Change in volume per atom, gap between filled and empty levels and distance to the site's neighbours for molybdenum-doped crystals

This table holds change in volume per atom, gap between filled and empty levels and distance to the site's neighbours of 11 molybdenum-doped crystals. None of it is measured. I calculated everything with PBEsol in VASP.

```
crystal,crystal structure,defect,change in volume (%),gap between filled and empty levels (eV),mean distance to neighbours (Å)
Al3GaO6,R3,"Mo-doped, cell of 40 atoms",2.6,1.375,2.070
YTaO4,C2/c,"Mo-doped, cell of 24 atoms",-0.2,0.196,1.879
LaAlO3,R-3c,"Mo-doped, cell of 40 atoms",2.7,1.021,2.039
MgAg2SnS4,I-4,"Mo-doped, cell of 32 atoms",-1.3,0.000,2.290
Li2VCuS4,P-42m,"Mo-doped, cell of 32 atoms",0.6,0.034,2.242
K2WO4,C2/m,"Mo-doped, cell of 28 atoms",-0.3,4.484,1.774
LiNbO3,R3c,"Mo-doped, cell of 40 atoms",-0.4,0.000,1.955
HfWO5,Pmma,"Mo-doped, cell of 28 atoms",-0.3,0.024,1.899
TaCu2AgSe4,P-42m,"Mo-doped, cell of 32 atoms",-0.5,0.000,2.424
KNaTaNbO6,F-43m,"Mo-doped, cell of 40 atoms",-0.7,0.000,1.940
Mn3WO6,R-3,"Mo-doped, cell of 40 atoms",-0.7,0.182,1.947
```

- Where the gap between filled and empty levels is larger, the change in volume per atom is mostly larger as well.
- Mo-doped K2WO4 and Mo-doped Li2VCuS4 go against this. Mo-doped K2WO4 has the larger gap between filled and empty levels (4.484 eV against 0.034 eV), yet its change in volume per atom is smaller: -0.3 % against 0.6 %.
- The tendency fails likewise for Mo-doped Mn3WO6 and Mo-doped LiNbO3. Of the two, Mo-doped Mn3WO6 has the larger gap between filled and empty levels (0.182 eV versus 0.000 eV), but its change in volume per atom is smaller, at -0.7 % versus -0.4 %.
- Crystals that contain tungsten (3 of them) show a mean gap between filled and empty levels of 1.563 eV. The others show 0.328 eV.